## Calculated elastic constant C11 and effective electron mass of crystals of space group I-4m2

For 16 crystals of space group I-4m2, elastic constant C11 and effective electron mass were calculated with the unnamed plane-wave code at the PBEsol level, and the results are collected below.

```
crystal	C11 (GPa)	electron mass (mₑ)
Si4SnC5	447	0.29
Si4PbC5	426	0.32
ZrHfGe2O8	365	0.50
LaTaSiGeO8	355	0.62
SiGeSn2O8	341	0.22
LaTaGe2O8	319	0.43
Ga2InN3	305	0.08
ZrHfSi2S8	154	0.35
Ga2InP3	144	0.10
Al2In3P5	132	0.16
MgZn4S5	124	0.18
Zn3Cd2SeS4	109	0.13
Al2CuAsTe2	108	0.15
Cd5S4O	102	0.09
ZnCd4Te4Se	71	0.06
Mg2Zn2CdTe5	68	0.11
```

As a rule, a higher elastic constant C11 goes along with a larger effective electron mass in this table. For Ga2InN3 and Al2CuAsTe2, things go the other way: Ga2InN3 leads in elastic constant C11 with 305 GPa against 108 GPa, but its effective electron mass is smaller, at 0.08 mₑ compared with 0.15 mₑ. At 0.62 mₑ, the effective electron mass of LaTaSiGeO8 is the largest in the set, while ZnCd4Te4Se comes lowest with 0.06 mₑ. Averaged over the 4 crystals that contain germanium, the effective electron mass is 0.44 mₑ, compared with 0.17 mₑ for all others.